Runs with r2SCAN in VASP give the maximum shift of a host atom and maximum gap near the Fermi level of 6 zirconium interstitials in crystals that contain oxygen shown below.

| crystal | crystal structure | defect | max. shift of a host atom (Å) | max. gap near the Fermi level (eV) |
|---|---|---|---|---|
| ZrHf3O8 | Pmm2 | Zr interstitial, cell of 25 atoms | 0.191 | 2.77 |
| SrZrTeO6 | P312 | Zr interstitial, cell of 28 atoms | 0.478 | 2.54 |
| Zr3HfO8 | Pmm2 | Zr interstitial, cell of 25 atoms | 0.205 | 2.53 |
| Ba2ZrSnO6 | P4/mmm | Zr interstitial, cell of 31 atoms | 2.160 | 2.43 |
| ZrHfO4 | P-4m2 | Zr interstitial, cell of 25 atoms | 0.189 | 2.31 |
| ZrO2 | P4_2/nmc | Zr interstitial, cell of 25 atoms | 0.192 | 2.28 |

The maximum shift of a host atom is largest for the Zr interstitial in Ba2ZrSnO6, at 2.160 Å, and smallest for the Zr interstitial in ZrHfO4, at 0.189 Å. Sorted by maximum gap near the Fermi level, the crystals show no clear pattern in maximum shift of a host atom.